Values of bulk modulus, Young's modulus, elastic constant C33 and minimum optical phonon frequency in crystals that contain zinc

The 10 crystals that contain zinc in the table below were calculated with MACE-MPA-0 in MACE, and for each we give the bulk modulus, Young's modulus, elastic constant C33 and minimum optical phonon frequency.

| crystal | structure | bulk modulus (GPa) | Young's modulus (GPa) | C33 (GPa) | min. optical phonon at Γ (cm⁻¹) |
|---|---|---|---|---|---|
| Li2ZnSi3 | P3m1 | 69.5 | 75.1 | 114.24 | 124.17 |
| MgZnPb2Sb4 | I-4 | 40.6 | 24.9 | 51.77 | 34.43 |
| Mg2ZnHgO4 | P4mm | 116.6 | 104.7 | 116.55 | 48.33 |
| Mg3Zn2O5 | R-3m | 159.3 | 208.4 | 309.62 | 88.51 |
| V3Zn8Pt | P4/mmm | 129.9 | 153.7 | 178.18 | 70.86 |
| ZnCo3NiCu3 | P-6m2 | 160.9 | 160.4 | 294.24 | 84.54 |
| Mg2Zn5O7 | R3m | 125.9 | 118.1 | 214.51 | 45.80 |
| CaZn5O6 | P31m | 115.0 | 88.1 | 155.20 | 91.70 |
| Mg2ZnCoO4 | P4mm | 153.9 | 196.2 | 207.24 | 114.68 |
| LiZn3SbO6 | R-3c | 129.7 | 132.1 | 184.48 | 59.31 |

- On the whole, the bulk modulus rises with the elastic constant C33.
- The trend does not hold for Mg2Zn5O7 and V3Zn8Pt. Although the elastic constant C33 of Mg2Zn5O7 is higher (214.51 GPa versus 178.18 GPa), its bulk modulus (125.9 GPa) is lower than that of V3Zn8Pt (129.9 GPa).
- Mg3Zn2O5 has the highest elastic constant C33 in the table, at 309.62 GPa, and MgZnPb2Sb4 has the lowest elastic constant C33, at 51.77 GPa.